The table lists 8 crystals that contain calcium. For each, it gives the band gap, extinction coefficient at 589 nm and mean nearest-neighbour distance. The values were calculated with PBEsol in VASP.

<table>
<tr><th>crystal</th><th>structure</th><th>band gap (eV)</th><th>extinction coefficient at 589 nm</th><th>mean nearest-neighbour distance (Å)</th></tr>
<tr><td>CaHF</td><td>P4_222</td><td>3.2</td><td>0.0</td><td>2.3371</td></tr>
<tr><td>CaHF</td><td>half-Heusler</td><td>4.5</td><td>0.0</td><td>2.3373</td></tr>
<tr><td>CaHF</td><td>P4/nmm</td><td>2.4</td><td>0.0</td><td>2.3391</td></tr>
<tr><td>CaW2O6</td><td>P-31m</td><td>0.0</td><td>0.0</td><td>2.0188</td></tr>
<tr><td>CaAgAuSiS4</td><td>C2</td><td>0.5</td><td>0.1</td><td>2.2886</td></tr>
<tr><td>CaMoO3</td><td>I4/mcm</td><td>0.0</td><td>1.3</td><td>2.0730</td></tr>
<tr><td>Ca12Si3SnO4</td><td>Im-3m</td><td>0.0</td><td>1.6</td><td>2.5379</td></tr>
<tr><td>Ca12SiSn3O4</td><td>Im-3m</td><td>0.0</td><td>1.8</td><td>2.5707</td></tr>
</table>

- The 4 crystals that contain oxygen had a mean extinction coefficient at 589 nm of 1.2. The others averaged 0.0.
- We saw a tendency in the table. Where the extinction coefficient at 589 nm was higher, the band gap was mostly smaller.
- CaAgAuSiS4 went against this. Its extinction coefficient at 589 nm was higher than that of CaW2O6 (0.1 against 0.0). Yet its band gap was larger: 0.5 eV against 0.0 eV.